Density of states near the Fermi level and maximum atomic spin moment of scandium-doped crystals

The table below lists density of states near the Fermi level and maximum atomic spin moment for 8 scandium-doped crystals, all calculated with PBEsol in the unnamed plane-wave code.

```
crystal    crystal structure                      defect  DOS within 0.4 eV of the Fermi level (states/eV per atom)  max. spin moment of an atom (μB)
Mg2VO4                spinel  Sc-doped, cell of 28 atoms                                                      0.281                             0.686
Co                       fcc  Sc-doped, cell of 27 atoms                                                      1.118                             1.659
MnRu2Sb              Heusler  Sc-doped, cell of 32 atoms                                                      0.505                             3.505
Ba2NbFeO6             P4/mmm  Sc-doped, cell of 30 atoms                                                      0.266                             3.256
V3CrO8                  Cmmm  Sc-doped, cell of 24 atoms                                                      0.341                             1.865
TaCo2            cubic Laves  Sc-doped, cell of 24 atoms                                                      1.359                             0.394
ZrTiF6                 Fm-3m  Sc-doped, cell of 32 atoms                                                      0.477                             1.131
ZrCoF6                 Fm-3m  Sc-doped, cell of 32 atoms                                                      0.490                             2.699
```

There is no obvious pattern linking density of states near the Fermi level to maximum atomic spin moment among these crystals. Of all crystals in the table, Sc-doped MnRu2Sb has the largest maximum atomic spin moment (3.505 μB) and Sc-doped TaCo2 the smallest maximum atomic spin moment (0.394 μB).